Calculations with PBEsol in SIESTA supplied the bulk modulus, density, minimum optical phonon frequency and formation energy shown below for 6 crystals of three elements.

```json
[
  {"crystal": "TaNbSb2", "structure": "Imm2", "bulk modulus (GPa)": 142.8, "density (g/cm³)": 10.265, "min. optical phonon at Γ (cm⁻¹)": 103.16, "formation energy (eV/atom)": -0.04},
  {"crystal": "CoCu5Sn6", "structure": "P-3m1", "bulk modulus (GPa)": 107.3, "density (g/cm³)": 8.405, "min. optical phonon at Γ (cm⁻¹)": 58.50, "formation energy (eV/atom)": 0.01},
  {"crystal": "Al3As2P", "structure": "P3m1", "bulk modulus (GPa)": 76.1, "density (g/cm³)": 3.247, "min. optical phonon at Γ (cm⁻¹)": 66.56, "formation energy (eV/atom)": -0.49},
  {"crystal": "Ca2PCl", "structure": "R-3m", "bulk modulus (GPa)": 39.2, "density (g/cm³)": 2.466, "min. optical phonon at Γ (cm⁻¹)": 97.90, "formation energy (eV/atom)": -1.80},
  {"crystal": "CsBaH3", "structure": "cubic perovskite", "bulk modulus (GPa)": 18.1, "density (g/cm³)": 3.360, "min. optical phonon at Γ (cm⁻¹)": -268.22, "formation energy (eV/atom)": -0.46},
  {"crystal": "KNaI2", "structure": "R-3m", "bulk modulus (GPa)": 15.7, "density (g/cm³)": 3.496, "min. optical phonon at Γ (cm⁻¹)": 53.44, "formation energy (eV/atom)": -1.67}
]
```

A higher density generally goes with a higher formation energy in this table, with some exceptions. The tendency does not hold for TaNbSb2 and CoCu5Sn6. With a density of 10.265 g/cm³, TaNbSb2 exceeds CoCu5Sn6 (8.405 g/cm³), while its formation energy of -0.04 eV/atom is lower than the 0.01 eV/atom of CoCu5Sn6. At one end of the range stands TaNbSb2, with a density of 10.265 g/cm³. At the other stands Ca2PCl, with 2.466 g/cm³.

Where the table gives a phonon frequency with a minus sign, the frequency is imaginary, and the structure cannot be regarded as stable in this form.